Listed here are 9 tungsten vacancies with their maximum shift of a host atom, density of states near the Fermi level and outward shift of the neighbours, each obtained from a PBEsol calculation in the unnamed code.

| crystal | crystal structure | defect | max. shift of a host atom (Å) | DOS within 0.4 eV of the Fermi level (states/eV per atom) | mean outward shift of neighbours (Å) |
|---|---|---|---|---|---|
| TiW | P2_1/m | W vacancy, cell of 31 atoms | 0.405 | 1.22 | −0.04 |
| Ti3W3Sb2 | R32 | W vacancy, cell of 31 atoms | 0.097 | 0.69 | 0.01 |
| WMo | C2/m | W vacancy (next to 2 Mo and 6 W), cell of 23 atoms | 0.032 | 0.58 | −0.02 |
| Ru2WN3 | P3m1 | W vacancy (site 2 of 2), cell of 47 atoms | 0.128 | 0.58 | −0.09 |
| Ti5Ru4W | P4/mmm | W vacancy, cell of 39 atoms | 0.044 | 0.49 | −0.02 |
| NbW2Mo2C5 | P3m1 | W vacancy (site 2 of 2), cell of 39 atoms | 0.134 | 0.33 | 0.10 |
| VWN2 | Imm2 | W vacancy, cell of 31 atoms | 0.088 | 0.31 | 0.05 |
| TaWSi4 | C2/m | W vacancy, cell of 35 atoms | 0.103 | 0.30 | −0.05 |
| W2Si3Ge | Cmmm | W vacancy (next to 10 Si), cell of 23 atoms | 0.071 | 0.23 | −0.06 |

As far as this table goes, knowing the outward shift of the neighbours says little about the density of states near the Fermi level.